Below are 16 crystals that contain potassium. Their volume per atom, Young's modulus and transverse speed of sound were calculated using PBEsol as implemented in the unnamed code. Unlike the other columns, the mean atomic mass comes straight from the formula rather than from the calculations.

| crystal | structure | volume per atom (Å³) | Young's modulus (GPa) | mean atomic mass (u) | transverse speed of sound (km/s) |
|---|---|---|---|---|---|
| KAg2Cl3 | Immm | 23.007 | 18.9 | 60 | 1.24 |
| KNaMnCl6 | P312 | 27.865 | 12.1 | 37 | 1.44 |
| KTiTlF6 | P3m1 | 15.408 | 28.1 | 45 | 1.47 |
| K2WCl6 | Fm-3m | 25.276 | 21.0 | 53 | 1.53 |
| K2Na3Br5 | I4/mmm | 29.994 | 24.7 | 55 | 1.79 |
| K2BrClO6 | R3m | 16.767 | 27.1 | 29 | 1.96 |
| KGeSb | P6_3mc | 31.403 | 42.1 | 78 | 2.03 |
| K2Na4MnCl8 | I4/mmm | 26.272 | 26.6 | 34 | 2.20 |
| KLiO | I4/mmm | 19.413 | 26.9 | 21 | 2.37 |
| KNa2AsO4 | I-42m | 14.988 | 53.1 | 28 | 2.57 |
| KLi2AsO4 | I-42m | 12.353 | 82.1 | 24 | 3.18 |
| KTiS2 | P-3m1 | 19.905 | 94.1 | 38 | 3.46 |
| K3W4O12 | Im-3m | 12.356 | 339.1 | 55 | 4.28 |
| K2TaSbO6 | P4/mmm | 12.587 | 302.8 | 48 | 4.44 |
| KBaTi2O6 | Fm-3m | 12.271 | 249.3 | 37 | 4.47 |
| KSrTi2O6 | P4/mmm | 11.877 | 259.7 | 32 | 4.83 |

Crystals with a higher transverse speed of sound tend to have a higher Young's modulus as well. Not every pair fits. K2Na4MnCl8 has a transverse speed of sound of 2.20 km/s and KTiTlF6 one of 1.47 km/s, yet the Young's modulus of K2Na4MnCl8 (26.6 GPa) is lower than that of KTiTlF6 (28.1 GPa).